Comparing electron affinity, ionisation energy and band gap across films that contain cadmium

The following table covers 18 films that contain cadmium. It shows their calculated electron affinity, ionisation energy and band gap, obtained with LDA in GPAW 26.7.0. Before these calculations, each structure had been relaxed with r2SCAN.

\begin{tabular}{lrrrrr}
\hline
crystal & crystal structure & film & electron affinity (eV) & ionisation energy (eV) & band gap (eV) \\
\hline
BaCdAsF(100) & P4/nmm & 8.8 Å & 2.9 & 3.7 & 0.813 \\
MgZn2CdS4(010) & Cm & 3.9 Å & 3.6 & 6.6 & 2.982 \\
MgCd2Te2Se(11-20) & P3m1 & 4.5 Å & 3.7 & 5.9 & 2.183 \\
ZnCdTe2(11-20) & P3m1 & 8.8 Å & 4.0 & 5.6 & 1.631 \\
BeCdHgSe3(11-20) & P3m1 & 4.1 Å & 4.0 & 6.1 & 2.074 \\
CdSb(010) & Pbca & 8.3 Å & 4.0 & 4.7 & 0.622 \\
Cd2PCl(11-20) & P3m1 & 4.3 Å & 4.2 & 5.9 & 1.720 \\
CdPbSeS(10-10) & P6\_3mc & 10.7 Å & 4.2 & 5.6 & 1.343 \\
CdZnS2(11-20) & P3m1 & 7.9 Å & 4.4 & 6.3 & 1.960 \\
Cd2TeSe(100) & Pmn2\_1 & 8.9 Å & 4.4 & 5.8 & 1.408 \\
Cd2HgTe2Se(11-20) & P3m1 & 9.0 Å & 4.5 & 5.5 & 0.987 \\
CdS(11-20) & wurtzite & 8.3 Å & 4.6 & 6.3 & 1.685 \\
Cd2HgTeS2(11-20) & P3m1 & 8.6 Å & 4.7 & 5.8 & 1.060 \\
CdSiTeC(11-20) & R3m & 5.8 Å & 4.7 & 5.4 & 0.685 \\
CdHgS2(100) & Pca2\_1 & 7.2 Å & 4.8 & 6.1 & 1.260 \\
CdCl2(001) & Pnnm & 3.9 Å & 4.9 & 8.0 & 3.185 \\
CdHg4S5(100) & Imm2 & 8.3 Å & 5.1 & 5.9 & 0.824 \\
CdSeO4(100) & Pmn2\_1 & 13.1 Å & 6.1 & 8.2 & 2.025 \\
\hline
\end{tabular}

CdCl2(001) has the largest band gap in the table, 3.185 eV. At the other end, CdSb(010) has the smallest band gap, 0.622 eV. For most crystals here, the ionisation energy and the band gap change in the same direction. A higher ionisation energy usually comes with a larger band gap. Not every pair fits. Compare CdS(11-20) (ionisation energy 6.3 eV, band gap 1.685 eV) with MgCd2Te2Se(11-20) (ionisation energy 5.9 eV, band gap 2.183 eV). The ionisation energy is higher for CdS(11-20), and yet the band gap is smaller. The same kind of exception appears for CdHg4S5(100) and ZnCdTe2(11-20). Although CdHg4S5(100) has the higher ionisation energy of the two (5.9 eV against 5.6 eV), its band gap of 0.824 eV is smaller than that of ZnCdTe2(11-20), which is 1.631 eV. The 3 crystals that contain zinc have a mean band gap of 2.191 eV. For the rest, the mean is 1.458 eV. Compare MgCd2Te2Se(11-20) with Cd2HgTeS2(11-20). With an ionisation energy of 5.9 eV and 5.8 eV, the two are close. With a band gap of 2.183 eV and 1.060 eV, they are not.